# Comparing formation energy, density of states near the Fermi level and volume per atom across crystals of space group P3m1 that contain nitrogen

Below, the table shows the formation energy, density of states near the Fermi level and volume per atom of 12 crystals of space group P3m1 that contain nitrogen, as we calculate them with PBEsol in the unnamed code.

```
crystal    formation energy (eV/atom)  DOS within 0.2 eV of the Fermi level (states/eV per atom)  volume per atom (Å³)
AlGa3PN3                       −0.548                                                       0.06                 13.02
HfNb2CN2                       −1.191                                                       0.39                 11.01
Li3Ag3AsN                       0.060                                                       0.14                 14.61
GaInAsN                         0.183                                                       0.34                 18.60
MgGeSbN                        −0.156                                                       0.10                 20.47
RuWN2                           0.061                                                       0.56                 11.14
ZrTiCrN3                       −1.414                                                       0.39                  9.79
RuW3N4                         −0.077                                                       0.63                 11.40
V2WCN2                         −0.892                                                       0.24                  9.09
In4PN3                          0.066                                                       0.10                 17.61
TiW3N4                         −0.523                                                       0.49                 11.60
TiRuMo2N4                      −0.624                                                       0.44                  9.68
```

The formation energy and the volume per atom mostly rise together: a higher formation energy usually comes with a larger volume per atom. RuWN2 does not follow this trend. Its formation energy is higher than that of AlGa3PN3 (0.061 eV/atom against −0.548 eV/atom), but its volume per atom is smaller (11.14 Å³ against 13.02 Å³). Likewise, Li3Ag3AsN does not follow the tendency when we compare it with MgGeSbN. Its formation energy is higher, 0.060 eV/atom against −0.156 eV/atom, but its volume per atom is smaller, 14.61 Å³ against 20.47 Å³. The volume per atom ranges from 9.09 Å³ for V2WCN2 up to 20.47 Å³ for MgGeSbN.